### Computed formation energy and volume per atom for crystals that contain nitrogen

The following table gives calculated formation energy and volume per atom for 14 crystals that contain nitrogen. The calculations used r2SCAN and were carried out in the unnamed plane-wave code. Note for newcomers: the mean atomic mass column comes from the chemical formula, not from the calculations.

```
crystal      structure  mean atomic mass (u)  formation energy (eV/atom)  volume per atom (Å³)
In3As2N         Cmc2_1                 84.72                       -0.22                23.258
ScGaN2O8           P-4                 22.56                       -0.97                11.975
GaIn2AsN2         Imm2                 67.05                       -0.18                17.500
MgHf4ZnI2N6     I4/mmm                 81.53                       -1.27                14.985
Zr2HfN4          I-42d                 59.57                       -1.61                15.677
Zr2NbAl3N6        P3m1                 36.70                       -1.40                10.054
GaAlN2           P-6m2                 31.18                       -0.92                10.438
Hf3MoN4         Pmn2_1                 85.93                       -1.36                11.417
YAlN2            P-6m2                 35.98                       -1.23                13.979
Al5InAsN5         P3m1                 32.89                       -1.00                12.807
NaH2N             Fddd                  9.75                       -0.41                11.248
Nb2Si2CN          P4mm                 44.67                       -0.29                11.546
Sc3InN4           Pmmm                 38.21                       -1.60                11.701
GaInN2          P4/mmm                 53.14                        0.08                11.188
```

The formation energy spans a range from -1.61 eV/atom for Zr2HfN4 up to 0.08 eV/atom for GaInN2. There is no clear connection here between formation energy and volume per atom.